## Table of maximum shift of a host atom and outward shift of the neighbours: point defects in crystals that contain indium

I used VASP with PBEsol to calculate the maximum shift of a host atom and outward shift of the neighbours of the 10 point defects in crystals that contain indium in this table.

```
crystal        crystal structure                                               defect  max. shift of a host atom (Å)  mean outward shift of neighbours (Å)
InAs                 zinc blende                         In vacancy, cell of 31 atoms                           0.41                                -0.408
Al2In4Sb5P                  P3m1  Al vacancy (next to 3 P and 1 Sb), cell of 35 atoms                           1.91                                -0.379
Al3In3As2N4                 P3m1           Al vacancy (site 3 of 3), cell of 35 atoms                           0.40                                -0.373
InP                  zinc blende                          P vacancy, cell of 31 atoms                           0.25                                -0.248
AlGaIn2Sb2As2               Pmm2                  Al-on-In antisite, cell of 32 atoms                           0.13                                -0.127
YInPt                      P-62m  Pt vacancy (next to 6 In and 3 Y), cell of 26 atoms                           0.32                                -0.080
Al3InAs3P                   Amm2                  As-on-In antisite, cell of 32 atoms                           0.02                                -0.007
YSc2InN4                     R3m     Y-on-Sc antisite (site 1 of 2), cell of 32 atoms                           0.07                                 0.062
Sc4InN5                     R-3m            N vacancy (site 1 of 3), cell of 29 atoms                           0.10                                 0.099
GaInAs2                      R3m                  As-on-Ga antisite, cell of 28 atoms                           0.16                                 0.109
```

I get the largest outward shift of the neighbours for the As-on-Ga antisite in GaInAs2, at 0.109 Å, and the smallest outward shift of the neighbours for the In vacancy in InAs, at -0.408 Å. On the whole, the maximum shift of a host atom is smaller where the outward shift of the neighbours is larger. One pair that does not fit is the As-on-Ga antisite in GaInAs2 (outward shift of the neighbours 0.109 Å, maximum shift of a host atom 0.16 Å) and the As-on-In antisite in Al3InAs3P (outward shift of the neighbours -0.007 Å, maximum shift of a host atom 0.02 Å). The outward shift of the neighbours of the As-on-Ga antisite in GaInAs2 is larger, and still its maximum shift of a host atom is larger. Similar outward shift of the neighbours does not mean similar maximum shift of a host atom here: the Al vacancy in Al2In4Sb5P (-0.379 Å, 1.91 Å) and the Al vacancy in Al3In3As2N4 (-0.373 Å, 0.40 Å).